### A look at band gap and effective hole mass across crystals of space group R-3m

We calculated band gap and effective hole mass for 8 crystals of space group R-3m with PBE, using VASP 6.6.1, and put the results in the table below. Just to be clear, the mean atomic mass comes from the formula, not from the calculations.

| crystal | band gap (eV) | mean atomic mass (u) | hole mass (mₑ) |
|---|---|---|---|
| NaLi7O4 | 2.2 | 11.3 | 3.247 |
| RbBiO2 | 0.8 | 81.6 | 1.914 |
| BeAu4O6 | 0.4 | 81.2 | 1.286 |
| SrCaCl4 | 5.1 | 44.9 | 1.087 |
| CaGeS2 | 1.6 | 44.2 | 0.430 |
| ScAuO2 | 1.8 | 68.5 | 0.413 |
| YTlS2 | 1.5 | 89.4 | 0.352 |
| ScTlS2 | 0.8 | 78.4 | 0.331 |

SrCaCl4 has the largest band gap here, 5.1 eV. At the other end is BeAu4O6, with 0.4 eV. Crystals with a higher mean atomic mass mostly have a smaller band gap. It doesn't hold for YTlS2 compared with BeAu4O6. Its mean atomic mass is higher (89.4 u against 81.2 u), yet its band gap, at 1.5 eV, is larger than that of BeAu4O6, at 0.4 eV.